## A table of crystals of four elements with their band gap, effective electron mass and effective hole mass

Let us work through a set of 13 crystals of four elements. Their band gap, effective electron mass and effective hole mass were calculated with VASP at the mBJ level and are listed below. Keep in mind that the geometries come from an earlier relaxation with PBE.

```
crystal             band gap (eV)  electron mass (mₑ)  hole mass (mₑ)
ZnHgTeSe (R3m)               0.48                 0.1            0.18
ZnHgTeSe (P3m1)              0.66                 0.1            0.23
Na2CaIN (P4/mmm)             1.35                 0.3            0.79
Sc2AlGaN4 (P4/mmm)           1.50                 0.3            0.38
YScIn2N4 (P-1)               1.87                 0.2            0.67
Al6GaBP8 (P-42m)             2.06                 0.3            0.40
Cs4GaB3Se12 (P1)             2.36                 2.7            2.26
Cs2GaBSe6 (P2_1)             2.48                 1.7            2.21
Ti2SiSnO8 (I-4m2)            2.87                 3.4            1.63
PbSbAsO6 (P312)              3.18                 0.4            0.73
HfTiPb2O6 (R3m)              3.27                 2.0            0.76
HfSi2SnO8 (Pmmm)             3.33                 0.4            2.40
Mg4Si3GeN8 (P1)              4.83                 0.4            1.87
```

Now compare effective hole mass with effective electron mass. On the whole, the crystals with a larger effective hole mass are also the ones whose effective electron mass is larger. An exception appears with HfSi2SnO8 and Ti2SiSnO8. Although HfSi2SnO8 has the larger effective hole mass (2.40 mₑ against 1.63 mₑ), its effective electron mass of 0.4 mₑ is smaller than the 3.4 mₑ of Ti2SiSnO8.